For 7 crystals of space group P4/nmm that contain oxygen we calculated the density, lattice parameter a and formation energy with rev-vdW-DF2 in VASP, and the table collects those values.

\begin{tabular}{lrrr}
\hline
crystal & density (g/cm³) & a (Å) & formation energy (eV/atom) \\
\hline
ZnO & 4.90 & 3.985 & -1.15 \\
ZnCuO2 & 5.41 & 3.896 & -0.86 \\
ZnCu2O3 & 5.31 & 3.879 & -0.75 \\
FeCuTeO & 6.08 & 3.879 & -0.42 \\
ZnCdO2 & 6.08 & 4.095 & -0.94 \\
CdSn2O3 & 5.76 & 4.009 & -1.17 \\
ZnPb2O3 & 7.72 & 4.018 & -1.22 \\
\hline
\end{tabular}

Take the 3 crystals that contain copper. Their mean lattice parameter a is 3.885 Å. For the remaining crystals it's 4.027 Å. Now compare formation energy with lattice parameter a: crystals with a higher formation energy mostly have a smaller lattice parameter a. Not every crystal fits, though. ZnCdO2 has a formation energy of −0.94 eV/atom against −1.17 eV/atom for CdSn2O3, but its lattice parameter a, at 4.095 Å, is larger than the 4.009 Å of CdSn2O3.